Maximum atomic spin moment and gap between filled and empty levels of point defects in crystals that contain aluminium

The table below lists 14 point defects in crystals that contain aluminium with their maximum atomic spin moment and gap between filled and empty levels. All values were calculated with r2SCAN in the unnamed plane-wave code. The atomic positions and cell shapes were relaxed with PBE first.

| crystal | crystal structure | defect | max. spin moment of an atom (μB) | gap between filled and empty levels (eV) |
|---|---|---|---|---|
| GaAlN2 | P3m1 | 25% Mn, +2% biaxial strain in the (0001) plane | 3.33 | 0.00 |
| Cr4AlCuS8 | F-43m | Cr vacancy, cell of 27 atoms | 2.74 | 0.13 |
| NaAlO2 | R-3m | H interstitial, cell of 53 atoms | 0.54 | 2.65 |
| Al4Bi2O9 | Pbam | Al vacancy (6-fold site), cell of 29 atoms | 0.51 | 0.00 |
| Al2P3H3O9 | P6_3/m | N-doped, cell of 34 atoms | 0.51 | 1.79 |
| ScAlInN3 | Cc | Zn-doped, cell of 36 atoms | 0.32 | 0.18 |
| AlGa2B2N5 | Imm2 | C-doped, cell of 50 atoms | 0.30 | 1.03 |
| Sc4AlInN6 | C2 | C-doped, cell of 48 atoms | 0.29 | 0.00 |
| YSc2Al3N6 | Cm | Al vacancy (6-fold site), cell of 23 atoms | 0.25 | 0.55 |
| Al2Ga3In3N8 | Cm | Hg-doped, cell of 32 atoms | 0.24 | 0.00 |
| AlGa3O6 | Cm | Pb-doped, cell of 30 atoms | 0.19 | 0.00 |
| ZnAl6SiN8 | Pm | N vacancy (site 6 of 6), cell of 31 atoms | 0.08 | 0.83 |
| Al3Ga2InN6 | P1 | N vacancy (site 4 of 6), cell of 35 atoms | 0.08 | 0.09 |
| AlInO3 | R3m | In interstitial, cell of 36 atoms | 0.07 | 0.29 |

Knowing the maximum atomic spin moment of a crystal here does not tell you much about its gap between filled and empty levels. Looking at the maximum atomic spin moment column, the values range from 0.07 μB for the In interstitial in AlInO3 up to 3.33 μB for GaAlN2 with 25% Mn.